Here we look at 6 crystals of space group R3 that contain phosphorus. Their lattice parameter c and volume per atom were calculated with PBE+D3(BJ), using VASP 6.6.1, and are collected in the table. No calculation is needed for the mean atomic mass, which is determined by the formula alone.

<table>
<tr><th>crystal</th><th>mean atomic mass (u)</th><th>c (Å)</th><th>volume per atom (Å³)</th></tr>
<tr><td>ZnCdP2O6</td><td>33.6</td><td>17.272</td><td>14.96</td></tr>
<tr><td>ZnPO3</td><td>28.9</td><td>17.463</td><td>14.52</td></tr>
<tr><td>CdPO3</td><td>38.3</td><td>18.495</td><td>16.82</td></tr>
<tr><td>SnP2S6</td><td>41.4</td><td>19.151</td><td>22.02</td></tr>
<tr><td>Ni3P3TeCl3</td><td>50.3</td><td>20.087</td><td>19.63</td></tr>
<tr><td>InBP2</td><td>46.9</td><td>21.029</td><td>19.61</td></tr>
</table>

Crystals with a higher mean atomic mass mostly have a larger lattice parameter c as well. Not every pair follows this. Although ZnCdP2O6 has a higher mean atomic mass than ZnPO3 (33.6 u against 28.9 u), its lattice parameter c is smaller (17.272 Å against 17.463 Å). The lattice parameter c ranges from 17.272 Å for ZnCdP2O6 up to 21.029 Å for InBP2.